Computed band gap, ionisation energy and electron affinity for a set of sheets that contain bromine

Below are 9 sheets that contain bromine with their band gap, ionisation energy and electron affinity. Every value comes from an HSE06 calculation in VASP. Before these calculations, all structures were relaxed with a different method, rev-vdW-DF2.

\begin{tabular}{lrrrr}
\hline
crystal & form & band gap (eV) & ionisation energy (eV) & electron affinity (eV) \\
\hline
FeBr3 & 2 layers & 2.094 & 7.484 & 5.39 \\
CrSBr & single layer & 1.939 & 7.013 & 5.07 \\
VBr3 & single layer & 2.500 & 7.484 & 4.98 \\
Sn2AsBr & 2 layers & 0.800 & 5.393 & 4.59 \\
CoNiBr4 & 2 layers & 2.688 & 7.243 & 4.56 \\
CrBr3 & 2 layers & 2.955 & 7.462 & 4.51 \\
GePbPBr & single layer & 1.226 & 5.518 & 4.29 \\
CdBr2 & turned 180°, Br over Br & 4.327 & 8.043 & 3.72 \\
MnZnBr4 & 2 layers & 3.697 & 7.231 & 3.53 \\
\hline
\end{tabular}

The ionisation energy ranges from 5.393 eV for Sn2AsBr to 8.043 eV for CdBr2. The band gap and the ionisation energy tend to rise together: a larger band gap usually comes with a higher ionisation energy. MnZnBr4 and FeBr3 go against the tendency. With 3.697 eV against 2.094 eV, the band gap of MnZnBr4 is larger, while its ionisation energy, 7.231 eV, is lower than that of FeBr3, 7.484 eV.